# Summary: densities of states near the Fermi level of crystals that contain antimony

For 8 crystals that contain antimony I computed the densities of states near the Fermi level with optB88-vdW in SIESTA. The table gives the results. Before these calculations, the structures were relaxed with PBEsol. Only the mean atomic mass is not a calculated quantity here, since it follows from the formula.

| crystal | mean atomic mass (u) | DOS within 0.2 eV of the Fermi level (states/eV per atom) |
|---|---|---|
| Ba2SrPt3Sb3 (R32) | 146 | 0.6 |
| NbSb2 (C2/m) | 112 | 0.1 |
| Y2GaBSb4 (Pm) | 93 | 0.3 |
| GaSb3As4 (P3m1) | 92 | 0.3 |
| MgSb2 (P2_1/m) | 89 | 0.3 |
| AlIn2Sb2N (P3m1) | 86 | 0.2 |
| GaInSbP (R3m) | 84 | 0.1 |
| Ga3SbAsP (P3m1) | 73 | 0.0 |

Ba2SrPt3Sb3 has the highest density of states near the Fermi level in the table (0.6 states/eV per atom), and Ga3SbAsP has the lowest density of states near the Fermi level (0.0 states/eV per atom). Most crystals with a higher mean atomic mass also have a higher density of states near the Fermi level. This does not hold for NbSb2 and MgSb2. With 112 u against 89 u, NbSb2 has the higher mean atomic mass, yet its density of states near the Fermi level is lower: 0.1 states/eV per atom against 0.3 states/eV per atom.